**Crystals of two elements: calculated Young's modulus and Debye temperature**

For 6 crystals of two elements, we calculated the Young's modulus and Debye temperature with MACE-MPA-0, using MACE, and the results are collected in the table below. The mean atomic mass is included for reference and is obtained from the formula alone, not from the calculations.

```
crystal        Young's modulus (GPa)  elastic Debye temperature (K)  mean atomic mass (u)
WSi2 (I4/mmm)                 497.94                         627.55                  80.0
NbMo (P4/mmm)                 168.87                         335.90                  94.4
Hf3N4 (Fd-3m)                 201.75                         376.78                  84.5
VCo3 (I4/mmm)                 273.85                         524.87                  56.9
SiO2 (C222_1)                  63.85                         489.13                  20.0
Co3Cu2 (Immm)                 208.32                         445.01                  60.8
```

In general, the Debye temperature is higher where the Young's modulus is higher, although the trend is not strict. An exception is Hf3N4: its Young's modulus is higher than that of SiO2 (201.75 GPa against 63.85 GPa), yet its Debye temperature is lower (376.78 K against 489.13 K).